Below are band gaps for 15 crystals of space group R-3m. These are calculated values, obtained with r2SCAN+D3(BJ) in GPAW 26.7.0. Relaxation of the structures was done earlier with PBEsol, not with the method used here. The mean atomic mass needs no calculation. It is fixed by the formula.

```
crystal     mean atomic mass (u)  band gap (eV)
LiAlO2                     16.48           7.40
MgSiN2                     20.10           5.08
MgZnO2                     30.42           3.37
SrMgSe2                    67.47           2.75
AlAgO2                     41.71           1.94
Ga3InCd2O8                 48.34           1.89
NaCu3O2                    40.94           1.54
Na2Li2TeO                  33.91           1.13
NaP3                       28.98           0.95
GeC                        42.32           0.62
NaAs3                      61.94           0.00
Sb                        121.76           0.00
CdSnAs2                    95.24           0.00
AlCu                       45.26           0.00
Bi                        208.98           0.00
```

Averaged over the 3 crystals that contain magnesium, the band gap is 3.73 eV. Over the remaining crystals it is 1.29 eV. A higher mean atomic mass tends to go with a smaller band gap. This is a tendency, not a strict rule. SrMgSe2 and NaP3 go against this tendency. SrMgSe2 has the higher mean atomic mass of the two (67.47 u against 28.98 u). Yet its band gap is larger: 2.75 eV against 0.95 eV.